# Table of electron affinity, band gap and ionisation energy for films with (11-20) faces that contain germanium

This table gives electron affinity, band gap and ionisation energy for 8 films with (11-20) faces that contain germanium. Calculations done in CP2K at the LDA level. Before these runs, all structures were relaxed with PBE.

```
crystal          crystal structure             film  electron affinity (eV)  band gap (eV)  ionisation energy (eV)
Ge(11-20)                      R-3  7.5 Å, H-capped                    3.39           0.96                     4.3
Ge2Sn(11-20)                 P-3m1  8.6 Å, H-capped                    3.67           0.70                     4.4
SiGe(11-20)                   P3m1  8.0 Å, H-capped                    3.22           1.22                     4.4
SiGe2Sn(11-20)                 R3m  8.4 Å, H-capped                    3.49           0.95                     4.4
Si2Ge3Sn(11-20)               P3m1  4.1 Å, H-capped                    2.98           1.91                     4.9
Si3Ge2Sn(11-20)               P3m1  4.1 Å, H-capped                    2.92           2.06                     5.0
Si3GeSn2(11-20)               P3m1  4.2 Å, H-capped                    3.06           1.96                     5.0
CdGeN2(11-20)                  R3m            8.4 Å                    5.35           0.20                     5.5
```

Most crystals here follow one pattern. The larger the band gap, the smaller the electron affinity. A few break it. Not all pairs follow. For Si3GeSn2(11-20), band gap is 1.96 eV and electron affinity is 3.06 eV. For Si2Ge3Sn(11-20), band gap is 1.91 eV and electron affinity is 2.98 eV. So the larger band gap comes with the larger electron affinity here. Band gap runs from 0.20 eV for CdGeN2(11-20) up to 2.06 eV for Si3Ge2Sn(11-20).